Computed values for sheets that contain selenium: mean nearest-neighbour distance and maximum atomic spin moment

The table summarizes PBE+D3(BJ) results from GPAW 26.7.0 for the mean nearest-neighbour distance and maximum atomic spin moment of 11 sheets that contain selenium.

```
crystal                    form  mean nearest-neighbour distance (Å)  max. spin moment of an atom (μB)
Hf2VSe6            single layer                                 2.59                              1.18
VTeSe      parallel, Se over Te                                 2.55                              0.90
HfVSe4                 2 layers                                 2.55                              1.19
VInSe4             single layer                                 2.54                              0.72
VPtTe2Se2          single layer                                 2.52                              0.95
VPt3Se8            single layer                                 2.52                              1.22
VSe2                   3 layers                                 2.47                              0.43
VAlSe4                 2 layers                                 2.46                              0.23
Fe2TeSe                3 layers                                 2.44                              1.85
VSeS                   4 layers                                 2.39                              0.85
Cr2SeS2      parallel, S over S                                 2.25                              2.16
```

Within this table, the mean nearest-neighbour distance and the maximum atomic spin moment show no clear relation to each other. The largest maximum atomic spin moment in the table belongs to Cr2SeS2 (2.16 μB), and the smallest to VAlSe4 (0.23 μB).